**Defect formation energy and maximum shift of a host atom of carbon vacancies in crystals that contain carbon, calculated values**

For 12 carbon vacancies in crystals that contain carbon, we calculated the defect formation energy and maximum shift of a host atom with PET-MAD-S 1.6, using UPET. The results are given below.

\begin{tabular}{lrrrr}
\hline
crystal & crystal structure & defect & defect formation energy (eV) & max. shift of a host atom (Å) \\
\hline
Si2Pb3C3 & – & C vacancy (site 1 of 3), sheet, cell of 31 atoms & -2.39 & 1.668 \\
Na4CaCS & P-6m2 & C vacancy, cell of 27 atoms & -0.51 & 0.136 \\
TaAl2C2 & P6\_3/mmc & C vacancy, cell of 39 atoms & 0.52 & 0.057 \\
Ta3NbC4 & I4/mmm & C vacancy (next to 1 Nb and 5 Ta), cell of 31 atoms & 0.60 & 0.076 \\
Si4Ge2SnC3 & P3m1 & C vacancy (site 2 of 3), cell of 29 atoms & 1.35 & 1.334 \\
Hf5NbC6 & P-3m1 & C vacancy (site 1 of 3), cell of 47 atoms & 1.58 & 0.081 \\
Hf2CN & P-3m1 & C vacancy, cell of 35 atoms & 1.69 & 0.141 \\
ZrHf2TiC2N2 & P4/mmm & C vacancy, cell of 31 atoms & 1.81 & 0.094 \\
HfTi2CN2 & P-3m1 & C vacancy, cell of 23 atoms & 1.82 & 0.094 \\
Hf4CN3 & Cmmm & C vacancy, cell of 31 atoms & 2.30 & 0.038 \\
HfSi4C5 & I-4 & C vacancy (next to 4 Si), cell of 39 atoms & 3.64 & 0.107 \\
Si6GeC5 & Pmm2 & C vacancy (site 1 of 3), cell of 47 atoms & 3.78 & 0.322 \\
\hline
\end{tabular}

No systematic trend connects the maximum shift of a host atom with the defect formation energy in the table. The largest maximum shift of a host atom in the set belongs to the C vacancy in Si2Pb3C3, at 1.668 Å, while the C vacancy in Hf4CN3 has the smallest maximum shift of a host atom, at 0.038 Å.

All defects are treated as neutral, with energies given for atoms exchanged with the pure elements.